Crystals that contain nitrogen and their calculated minimum direct gaps

The following table reports calculated minimum direct gaps for 7 crystals that contain nitrogen. The calculations were made with r2SCAN, and VASP was used throughout. These calculations start from structures that had been relaxed with rev-vdW-DF2. Unlike the other columns, the mean atomic mass requires no calculation, being fixed by the formula.

| crystal | structure | minimum direct gap (eV) | mean atomic mass (u) |
|---|---|---|---|
| InBN2 | Pmmn | 0.873 | 38.41 |
| AlB5P2N4 | P3m1 | 1.183 | 16.58 |
| AlB3P2N2 | Pmm2 | 1.571 | 18.67 |
| GaN | zinc blende | 2.038 | 41.87 |
| AlB2N3 | P6_3/mmc | 2.880 | 15.10 |
| BN | P6_3/mmc | 4.179 | 12.41 |
| BN | P-6m2 | 5.099 | 12.41 |

The minimum direct gap ranges from 0.873 eV for InBN2 to 5.099 eV for BN (P-6m2). Crystals with a larger minimum direct gap tend, on the whole, to have a lower mean atomic mass. The tendency does not hold for GaN and AlB5P2N4. With a minimum direct gap of 2.038 eV, GaN lies above AlB5P2N4 at 1.183 eV, yet the mean atomic mass of GaN is higher, with 41.87 u against 16.58 u.